The table below lists distance to the site's neighbours and change in volume per atom for 9 point defects in crystals that contain carbon. All values were calculated with MACE-MPA-0 in MACE 0.3.16.

| crystal | crystal structure | defect | mean distance to neighbours (Å) | change in volume (%) |
|---|---|---|---|---|
| TaMoC2 | Imm2 | 25% W | 2.1985 | -1.86 |
| LaB4C2 | Amm2 | Zr-doped, cell of 28 atoms | 3.0008 | -0.40 |
| C | diamond | B-doped, cell of 32 atoms | 1.6006 | 0.90 |
| Si3GeSnC3 | Cm | 8.33% P | 2.1178 | 0.40 |
| Si4SnC5 | R3m | Sb-doped, cell of 70 atoms | 2.1280 | 1.47 |
| TiNbAlC | P-3m1 | 25% V | 2.0342 | -2.81 |
| VGaC2 | R3m | Nb-doped, cell of 28 atoms | 2.0871 | 1.30 |
| Zr5Al2C3 | R-3m | 6.67% Ta | 2.3137 | -1.44 |
| Hf2Ti3CN4 | R3m | 25% B | 2.3611 | 4.14 |

The distance to the site's neighbours is largest for Zr-doped LaB4C2 (3.0008 Å) and smallest for B-doped C (1.6006 Å). In this table, the distance to the site's neighbours and the change in volume per atom show no clear relation.